Here we gather the calculated elastic constant C13, elastic constant C11 and Debye temperature of 8 crystals of space group R3m. Every value was obtained with PET-OMat-S using UPET.

```
crystal,C13 (GPa),C11 (GPa),elastic Debye temperature (K)
CdSnSb2,21,55.31,137.85
ZnSiSb2,25,72.32,206.48
Si6SnPb,34,121.20,336.45
GdYPt2Sb2,65,160.44,247.88
Al2Co2Cu3,82,202.40,386.98
Ta3Co7W3,144,393.21,383.79
ZrVWC2,146,393.00,503.36
HfNb2CrC4,160,450.78,621.89
```

A general trend links the two properties, in that a higher elastic constant C13 usually comes with a higher Debye temperature. GdYPt2Sb2 and Si6SnPb run against this tendency. GdYPt2Sb2 has the higher elastic constant C13 (65 GPa against 34 GPa), while its Debye temperature of 247.88 K is lower than the 336.45 K of Si6SnPb. The two ends of the table in Debye temperature are HfNb2CrC4, with 621.89 K, and CdSnSb2, with 137.85 K, the former having the highest Debye temperature and the latter the lowest Debye temperature. Grouping the table in two, the 3 crystals that contain antimony reach a mean Debye temperature of 197.40 K, and the other crystals one of 446.49 K.